# Calculated shear modulus, longitudinal speed of sound, density and Debye temperature of crystals that contain caesium

The table lists the shear modulus, longitudinal speed of sound, density and Debye temperature of 18 crystals that contain caesium, calculated with MACE-MPA-0+D3(BJ) in MACE 0.3.16.

```
crystal              structure  shear modulus (GPa)  longitudinal speed of sound (km/s)  density (g/cm³)  elastic Debye temperature (K)
Cs2GeI6                  Fm-3m                  3.7                               1.864              4.9                          83.93
Cs2PtI6                  Fm-3m                  5.8                               1.885              5.4                          99.21
Cs2PbSe3                  C2/m                  5.6                               2.123              4.9                         104.22
Cs2TeI6                  Fm-3m                  6.0                               2.111              4.7                         105.59
CsRbSnBr6                F-43m                  6.8                               2.167              4.3                         126.67
Cs2ScCoBr6               P-3m1                  7.3                               2.314              4.4                         134.16
Cs3AgO                P6_3/mmc                  9.1                               2.294              4.6                         137.85
Cs2Pb2Br3Cl3              Fmmm                  9.6                               2.847              4.3                         145.67
Cs2HgS2O6                 R-3m                  7.2                               3.040              5.1                         151.93
CsLaTe2                   R-3m                 15.3                               3.037              5.1                         163.57
Cs2BiSbO4                   P1                 12.1                               2.636              5.8                         167.14
Cs2BiSbO4                   C2                 12.2                               2.646              5.8                         167.66
CsF                  rock salt                 10.9                               2.891              4.6                         169.46
CsRb3As4O8                  Pm                  9.6                               2.890              4.2                         184.98
CsRbMnF6                 F-43m                 13.8                               3.485              3.8                         238.56
CsZnCl3       cubic perovskite                 20.2                               4.086              4.1                         253.86
CsRbMnHgF6            P4_2/mmc                 25.8                               4.209              5.5                         277.07
Cs2TaNbO6               P4/mmm                109.4                               6.522              7.4                         522.79
```

The highest density in the table belonged to Cs2TaNbO6 (7.4 g/cm³), the lowest to CsRbMnF6 (3.8 g/cm³). Across the entries, the shear modulus and the density varied without a clear pattern between them.